## Maximum shift of a host atom and gap between filled and empty levels of silicon interstitials

The table below lists the maximum shift of a host atom and gap between filled and empty levels of 8 silicon interstitials, as calculated with PBEsol in Quantum ESPRESSO 7.5.

\begin{tabular}{lrrrr}
\hline
crystal & crystal structure & defect & max. shift of a host atom (Å) & gap between filled and empty levels (eV) \\
\hline
HfSiS & P4/nmm & Si interstitial, cell of 25 atoms & 0.308 & 0.00 \\
Si & diamond & Si interstitial, cell of 55 atoms & 0.111 & 0.00 \\
SiC & P6\_3mc & Si interstitial, cell of 33 atoms & 0.197 & 0.00 \\
Si7Ge & P-43m & Si interstitial, cell of 33 atoms & 0.110 & 0.00 \\
SiPb6O8 & P6\_3mc & Si interstitial, cell of 31 atoms & 0.852 & 0.43 \\
HfSi4GeN8 & I-4 & Si interstitial, cell of 29 atoms & 1.067 & 0.51 \\
Si3N4 & P6\_3/m & Si interstitial, cell of 29 atoms & 0.271 & 0.92 \\
Si2GeO6 & C2 & Si interstitial, cell of 37 atoms & 1.691 & 2.27 \\
\hline
\end{tabular}

As the gap between filled and empty levels increases, the maximum shift of a host atom mostly increases too. The Si interstitial in Si3N4 and the Si interstitial in SiPb6O8 form an exception: with gap between filled and empty levels values of 0.92 eV and 0.43 eV, the maximum shift of a host atom of the Si interstitial in Si3N4 (0.271 Å) is smaller than that of the Si interstitial in SiPb6O8 (0.852 Å).